## Crystals that contain oxygen: volume per atom, density and band gap

Values of volume per atom, density and band gap for 16 crystals that contain oxygen are given below. They were computed with GPAW using RPBE.

```
crystal           structure  volume per atom (Å³)  density (g/cm³)  band gap (eV)
TiSi2O6                C222                16.441            2.245           4.03
SiO2                 P3_221                13.998            2.376           5.64
SnSiO4                F-43m                23.267            2.507           2.69
ScBO3                  R-3c                10.534            3.271           4.13
MgZnO2                 P3m1                12.679            3.984           1.76
Mg3ZnO4               Pm-3m                10.058            4.175           2.07
ZnCdC2O6                R-3                11.288            4.381           2.98
Mg2ZnO3               P-3m1                10.100            4.439           2.80
TiGeO3     cubic perovskite                11.973            4.674           1.96
NaAgO          half-Heusler                16.321            4.981           0.00
AlGaCu2O4             P-3m1                11.262            5.304           1.02
HfTiO4                I-4m2                13.336            6.025           2.20
AlIn3O6                  R3                12.233            6.345           1.55
SnO2                 rutile                12.781            6.527           0.66
LaAl2BiO6             Fm-3m                11.313            7.307           2.09
InAgO          half-Heusler                18.015            7.334           0.00
```

No clear dependence of band gap on volume per atom is apparent in these data.

Not all of these crystals are necessarily makeable. The calculations do not address this, and some crystals exist only on paper.